Crystals that contain zinc: band gaps

The table holds 8 crystals that contain zinc. It lists their band gaps. VASP was used to compute these with G0W0@r2SCAN. All structures had been relaxed with r2SCAN before this step. Mean atomic mass is taken from the formula. It is not part of the computed results.

| crystal | mean atomic mass (u) | band gap (eV) |
|---|---|---|
| ZnTe (P6_422) | 96.5 | 1.474 |
| ZnCd5Te6 (P31m) | 116.1 | 1.763 |
| ZnCd5S6 (P3m1) | 68.3 | 2.181 |
| Zn5CdTe6 (P31m) | 100.4 | 2.294 |
| Zn2AlAgSe4 (I-42m) | 72.7 | 2.408 |
| ZnSnO3 (R-3) | 46.4 | 3.456 |
| ZnS (R3m) | 48.7 | 3.580 |
| ZnSiO3 (R-3) | 28.3 | 6.583 |

Of all crystals here, ZnSiO3 has the largest band gap. Its value is 6.583 eV. The smallest band gap is that of ZnTe, at 1.474 eV. The band gap mostly falls as the mean atomic mass grows. A few crystals may break this pattern. ZnCd5Te6 and ZnTe go against this tendency. ZnCd5Te6 has the higher mean atomic mass, 116.1 u against 96.5 u. Yet its band gap is larger, 1.763 eV against 1.474 eV. The 3 crystals that contain tellurium have a mean band gap of 1.844 eV. The remaining crystals average 3.642 eV.